Crystals that contain nitrogen: band gaps

In this exercise we look at 9 crystals that contain nitrogen. Their band gaps were calculated with PBEsol+D3(BJ), using VASP 6.6.1, and are listed in the table. Structures were not relaxed with the method used here but earlier, with r2SCAN. Unlike the other columns, the mean atomic mass is not calculated but taken from the formula. Band gaps calculated with PBEsol+D3(BJ) are usually smaller than measured ones. Some of the crystals here exist only on paper, and calculations such as these do not reveal which of them can be made.

```
crystal,structure,mean atomic mass (u),band gap (eV)
SiBPN4,R3,18.0,4.1
AlBN2,R3m,16.5,3.1
SiCN2,Pmn2_1,17.0,1.5
Al4CSN2,I-42m,22.5,0.8
Al4GaP4N,Imm2,31.6,0.5
Al8SiCS2N4,Amm2,23.5,0.0
AlGaIn2AsN3,Cm,55.4,0.0
Al2Ga2SbN3,Amm2,44.6,0.0
Lu2BiN,P4/nmm,143.2,0.0
```

In most cases, a crystal with a higher mean atomic mass has a smaller band gap. The tendency does not hold for SiBPN4 and AlBN2: SiBPN4 has the higher mean atomic mass, 18.0 u against 16.5 u, but a larger band gap, 4.1 eV against 3.1 eV. Averaged over the 3 crystals that contain gallium, the band gap is 0.2 eV, compared with 1.6 eV for the rest.